Computed effective electron mass and density of crystals of three elements

For 12 crystals of three elements, the effective electron mass and density given below were calculated with LDA using VASP.

```
crystal   structure  electron mass (mₑ)  density (g/cm³)
Y3AlO6          R-3                 1.9              5.2
Zr3Si3N8         R3                 1.1              4.9
MgTiN2        I-42d                 0.8              3.4
KLaO2          R-3m                 0.8              5.0
Ca2IBr3       P-6m2                 0.4              3.2
MgSiAs2       I-42d                 0.3              3.7
ZnSiN2         P3m1                 0.3              4.9
MgZn2O3      I4/mmm                 0.2              6.0
HfGe5N8         I-4                 0.2              6.6
Cu5AgCl6       P3m1                 0.2              4.8
NaCuS        P4/nmm                 0.1              4.2
In4Se3S        P3m1                 0.1              5.6
```

HfGe5N8 shows the highest density in the table (6.6 g/cm³), while Ca2IBr3 shows the lowest density (3.2 g/cm³). Across the table, the effective electron mass and the density vary without a recognizable connection.